Values of volume per atom, elastic constant C13, bulk modulus and elastic constant C33 are given for 10 crystals that contain zirconium. All were calculated with EAM in LAMMPS.

| crystal | structure | volume per atom (Å³) | C13 (GPa) | bulk modulus (GPa) | C33 (GPa) |
|---|---|---|---|---|---|
| Zr2FeNi3 | R-3m | 13.496 | 101 | 162 | 263.22 |
| ZrPt8 | I4/mmm | 15.982 | 192 | 205 | 235.55 |
| Zr3Al3NiCu2 | P-62m | 16.461 | 107 | 119 | 145.62 |
| Zr2FePd3 | R-3m | 16.685 | 152 | 202 | 267.53 |
| Zr2CuPt | P4/mmm | 18.001 | 126 | 131 | 166.82 |
| Zr2FeAu3 | R-3m | 18.098 | 136 | 171 | 201.70 |
| ZrTiTa12 | R-3 | 18.281 | 124 | 177 | 287.45 |
| Zr2Ta3 | R-3m | 19.822 | 109 | 156 | 236.12 |
| Zr4CoAg | I422 | 19.947 | 95 | 115 | 157.25 |
| Zr4CoAu | I422 | 20.520 | 101 | 118 | 157.71 |

Of all entries, ZrPt8 has the highest elastic constant C13, 192 GPa, and Zr4CoAg the lowest elastic constant C13, 95 GPa. Where the elastic constant C13 is higher, the bulk modulus is mostly higher as well. An exception is Zr2CuPt: its elastic constant C13 is higher than that of Zr2FeNi3 (126 GPa against 101 GPa), but its bulk modulus is lower (131 GPa against 162 GPa). Zr3Al3NiCu2 and Zr2Ta3 have nearly the same elastic constant C13 (107 GPa and 109 GPa), but their bulk modulus differs clearly: 119 GPa and 156 GPa.